For 11 crystals of space group P-3m1 that contain fluorine, the density and band gap listed here were obtained from calculations with PBEsol, carried out in VASP.

```
crystal,density (g/cm³),band gap (eV)
Ag8O3F,9.296,0.00
Dy2CF2,8.557,0.00
Cd2HgF6,7.387,1.78
TiTl2F6,6.628,3.72
Cs3CdPb2F9,5.875,3.60
Rb2SnF6,4.418,5.35
CsRbZrF6,4.269,6.96
YF3,4.213,7.69
BaMg2F6,4.176,5.67
AlGa2F9,3.621,5.13
NaLi2F3,2.758,7.40
```

In general, a larger band gap is accompanied by a lower density, though the relation is not strict. An exception is found in CsRbZrF6 and AlGa2F9. The band gap of CsRbZrF6 is larger (6.96 eV against 5.13 eV), but its density, at 4.269 g/cm³, is higher than that of AlGa2F9, at 3.621 g/cm³.